### Mean nearest-neighbour distance and surface energy of selected films with (110) faces that contain antimony

The table lists the mean nearest-neighbour distance and surface energy of 6 films with (110) faces that contain antimony, calculated with PET-OMat-S+D3(BJ) in UPET.

```
crystal          crystal structure   film  mean nearest-neighbour distance (Å)  surface energy (J/m²)
InSb(110)              zinc blende  4.7 Å                                 2.82                   0.47
ZnSnSb2(110)                 I-42d  6.8 Å                                 2.70                   0.62
Hf2InPt2Sb(110)              I-42d  8.9 Å                                 2.69                   2.02
GaSb(110)              zinc blende  4.3 Å                                 2.63                   0.58
Ti2GaPt2Sb(110)              I-42d  8.6 Å                                 2.55                   2.12
RhSb3(110)                    Im-3  3.3 Å                                 2.55                   1.14
```

On the whole, the mean nearest-neighbour distance is smaller where the surface energy is higher. ZnSnSb2(110) and GaSb(110) go against this: ZnSnSb2(110) has the higher surface energy (0.62 J/m² against 0.58 J/m²), yet its mean nearest-neighbour distance is larger (2.70 Å against 2.63 Å). Of all the entries, Ti2GaPt2Sb(110) has the highest surface energy, at 2.12 J/m². The lowest is that of InSb(110), at 0.47 J/m².